Defect formation energy and maximum shift of a host atom for a set of point defects in crystals that contain oxygen

Here we give the defect formation energy and maximum shift of a host atom of 14 point defects in crystals that contain oxygen. The values come from PBE calculations in the unnamed code.

| crystal | crystal structure | defect | defect formation energy (eV) | max. shift of a host atom (Å) |
|---|---|---|---|---|
| Ca3ZnCu2O6 | P2/m | O vacancy (site 4 of 4), cell of 23 atoms | 2.23 | 0.2 |
| NiSbO3 | R3 | Sb vacancy (site 2 of 2), cell of 39 atoms | 2.12 | 0.3 |
| Rb2SnO2 | P2_12_12_1 | Rb vacancy (4-fold site), cell of 39 atoms | 2.20 | 0.5 |
| ScAl2InO6 | R3 | In vacancy, cell of 39 atoms | 7.55 | 0.2 |
| NaLaSeO | R3m | Se vacancy, cell of 27 atoms | 3.52 | 0.5 |
| MgZn2O3 | P2/m | Zn vacancy (site 3 of 3), cell of 47 atoms | 3.90 | 0.1 |
| Zn5CoO6 | Cm | Zn vacancy (site 2 of 5), cell of 35 atoms | 2.65 | 0.7 |
| In2CuO4 | spinel | O interstitial, cell of 29 atoms | 1.42 | 0.4 |
| Ba2TaBiO6 | Pmm2 | O interstitial, cell of 31 atoms | -0.93 | 0.8 |
| Ba2ZrSnO6 | Fm-3m | Sn vacancy, cell of 39 atoms | 10.55 | 0.1 |
| BaSrHfTiO6 | F-43m | Ba vacancy, cell of 39 atoms | 8.31 | 0.1 |
| GeSnO4 | Cmmm | O interstitial, cell of 25 atoms | 2.08 | 0.7 |
| Ba2ZrTiO6 | Fm-3m | Ti vacancy, cell of 39 atoms | 14.94 | 0.1 |
| MgCo2O4 | spinel | O vacancy, cell of 27 atoms | 3.60 | 0.1 |

The defect formation energy is highest for the Ti vacancy in Ba2ZrTiO6 (14.94 eV) and lowest for the O interstitial in Ba2TaBiO6 (-0.93 eV). As a rule, the maximum shift of a host atom is smaller where the defect formation energy is higher. The rule does not always hold. Compare the Zn vacancy in Zn5CoO6 and the O interstitial in In2CuO4: defect formation energy 2.65 eV and 1.42 eV, maximum shift of a host atom 0.7 Å and 0.4 Å. Here the crystal with the higher defect formation energy has the larger maximum shift of a host atom, against the trend. A further case does not fit either. For the Se vacancy in NaLaSeO the defect formation energy is 3.52 eV, and for the Sb vacancy in NiSbO3 it is 2.12 eV. The defect formation energy of the Se vacancy in NaLaSeO is therefore higher. Its maximum shift of a host atom, however, is larger: 0.5 Å for the Se vacancy in NaLaSeO and 0.3 Å for the Sb vacancy in NiSbO3. The mean defect formation energy is 8.22 eV for the 4 crystals that contain barium, and 3.13 eV for the rest. These are neutral defects. The energies are given for atoms exchanged with the pure elements.